Computed formation energy, elastic constant C12 and mean nearest-neighbour distance for a set of crystals of space group R-3m that contain lead

Each of the 12 crystals of space group R-3m that contain lead in this table has its formation energy, elastic constant C12 and mean nearest-neighbour distance from a PET-OMat-S calculation run in UPET.

\begin{tabular}{lrrr}
\hline
crystal & formation energy (eV/atom) & C12 (GPa) & mean nearest-neighbour distance (Å) \\
\hline
Co3Pb2 & 0.348 & 65.7 & 2.577 \\
Mn2GaAg4Pb & 0.194 & 63.5 & 2.759 \\
Al4Pb & 0.202 & 60.8 & 2.883 \\
AgAuPb6 & 0.060 & 48.9 & 3.215 \\
CdPbSe2 & -0.519 & 42.0 & 2.944 \\
PbSnS2 & -0.486 & 30.3 & 2.946 \\
Pb2TeSe & -0.487 & 26.2 & 3.164 \\
Pb5SeS4 & -0.554 & 25.5 & 3.015 \\
Li4InAgPb2 & -0.269 & 23.5 & 2.883 \\
EuPbTe2 & -1.038 & 19.8 & 3.293 \\
GePb4Te5 & -0.334 & 19.2 & 3.209 \\
CaPbTe2 & -1.016 & 19.0 & 3.233 \\
\hline
\end{tabular}

As a rule, though not without exceptions, the formation energy is higher where the elastic constant C12 is higher. CdPbSe2 and Li4InAgPb2 do not fit the pattern. The elastic constant C12 of CdPbSe2, 42.0 GPa, is higher than that of Li4InAgPb2, 23.5 GPa, but its formation energy is lower: -0.519 eV/atom versus -0.269 eV/atom. Pb5SeS4 and GePb4Te5 likewise do not follow the rule. The elastic constant C12 of Pb5SeS4 is 25.5 GPa and thus higher than that of GePb4Te5 at 19.2 GPa, whereas the formation energy of Pb5SeS4, -0.554 eV/atom, is lower than that of GePb4Te5, -0.334 eV/atom. Compare GePb4Te5 and CaPbTe2: nearly equal in elastic constant C12 (19.2 GPa and 19.0 GPa), they differ clearly in formation energy (-0.334 eV/atom and -1.016 eV/atom).